Computed values of volume per atom and density for crystals that contain arsenic

Calculations with PBEsol in VASP were carried out for 13 crystals that contain arsenic, and the resulting volume per atom and density are tabulated below. Unlike the other columns, the mean atomic mass is obtained from the formula alone and was not calculated.

<table>
<tr><th>crystal</th><th>structure</th><th>volume per atom (Å³)</th><th>density (g/cm³)</th><th>mean atomic mass (u)</th></tr>
<tr><td>Ga2Rh5As</td><td>Pbam</td><td>13.722</td><td>11.0</td><td>91.11</td></tr>
<tr><td>MoAs</td><td>WC type</td><td>15.849</td><td>9.0</td><td>85.44</td></tr>
<tr><td>ZrNi4As2</td><td>P4_2/mnm</td><td>12.984</td><td>8.7</td><td>67.98</td></tr>
<tr><td>B2SbAs</td><td>Cm</td><td>15.715</td><td>5.8</td><td>54.58</td></tr>
<tr><td>GaInAs2</td><td>Cm</td><td>25.394</td><td>5.5</td><td>83.60</td></tr>
<tr><td>In4SbAsP2</td><td>P1</td><td>28.298</td><td>5.3</td><td>89.74</td></tr>
<tr><td>In7As2P5</td><td>C2</td><td>26.163</td><td>5.0</td><td>79.18</td></tr>
<tr><td>AlB3SbAs3</td><td>R3m</td><td>17.020</td><td>5.0</td><td>50.74</td></tr>
<tr><td>AlGaSbAs</td><td>Pm</td><td>25.869</td><td>4.7</td><td>73.35</td></tr>
<tr><td>GaAl3As4</td><td>Cm</td><td>22.871</td><td>4.1</td><td>56.29</td></tr>
<tr><td>Al3GaAs2P2</td><td>R3m</td><td>21.596</td><td>3.5</td><td>45.31</td></tr>
<tr><td>Mg2AsO5</td><td>Pnnm</td><td>13.242</td><td>3.2</td><td>25.44</td></tr>
<tr><td>Na2AsPH8O10</td><td>Pm</td><td>9.924</td><td>2.4</td><td>14.54</td></tr>
</table>

- At one end of the range lies Ga2Rh5As, whose density of 11.0 g/cm³ is the highest in the table. At the other end lies Na2AsPH8O10, with 2.4 g/cm³.
- If the crystals are compared pairwise, the one with the higher density mostly also has the higher mean atomic mass.
- The trend does not hold for B2SbAs and In7As2P5: although B2SbAs has the higher density of the two (5.8 g/cm³ against 5.0 g/cm³), its mean atomic mass of 54.58 u is lower than the 79.18 u of In7As2P5.
- Although the atoms of In7As2P5 are heavier, In7As2P5 is the less dense of the two. This is explained by the volume per atom: 26.163 Å³ for In7As2P5 against 15.715 Å³ for B2SbAs. Since density is mean atomic mass divided by volume per atom, the larger volume more than makes up for the heavier atoms.
- Averaged over the 4 crystals that contain phosphorus, the density comes to 4.0 g/cm³, against 6.3 g/cm³ for the crystals that do not.